The outward shift of the neighbours, maximum gap near the Fermi level and maximum shift of a host atom in this table were calculated for 8 aluminium vacancies in crystals that contain antimony with PBEsol. The calculations were run in VASP 6.6.1.

```
crystal,crystal structure,defect,mean outward shift of neighbours (Å),max. gap near the Fermi level (eV),max. shift of a host atom (Å)
Al5InSb6,Pm,"Al vacancy (site 5 of 5), cell of 23 atoms",-0.24,0.724,0.3
AlSb,wurtzite,"Al vacancy, +0.8% biaxial strain in the (0001) plane, cell of 35 atoms",-0.26,0.646,0.4
Al10Sb5As4P,P1,"Al vacancy (site 4 of 10), cell of 39 atoms",-0.27,0.520,0.4
Al2GaSb3,Cm,"Al vacancy (site 1 of 3), cell of 35 atoms",-0.32,0.488,0.4
Al3SbAsP,P3m1,"Al vacancy (next to 3 As and 1 Sb), cell of 23 atoms",-0.28,0.468,0.5
Al2GaSb2As,Imm2,"Al vacancy, cell of 29 atoms",-0.38,0.271,0.5
AlGa2Sb3,I-4m2,"Al vacancy, −1% biaxial strain in the (001) plane, cell of 29 atoms",-0.37,0.248,0.4
Al3InSb2As2,Pmm2,"Al vacancy (site 3 of 3), cell of 31 atoms",-0.31,0.234,0.5
```

Crystals with a larger outward shift of the neighbours mostly also have a larger maximum gap near the Fermi level. Not every pair follows the pattern. For the Al vacancy in Al3InSb2As2 and the Al vacancy in Al2GaSb2As, the outward shifts of the neighbours are -0.31 Å and -0.38 Å, so the Al vacancy in Al3InSb2As2 has the larger outward shift of the neighbours, yet the maximum gaps near the Fermi level are 0.234 eV and 0.271 eV, and the maximum gap near the Fermi level of the Al vacancy in Al3InSb2As2 is the smaller one. Among the 3 crystals that contain gallium, the outward shift of the neighbours averages -0.36 Å, while the others average -0.27 Å.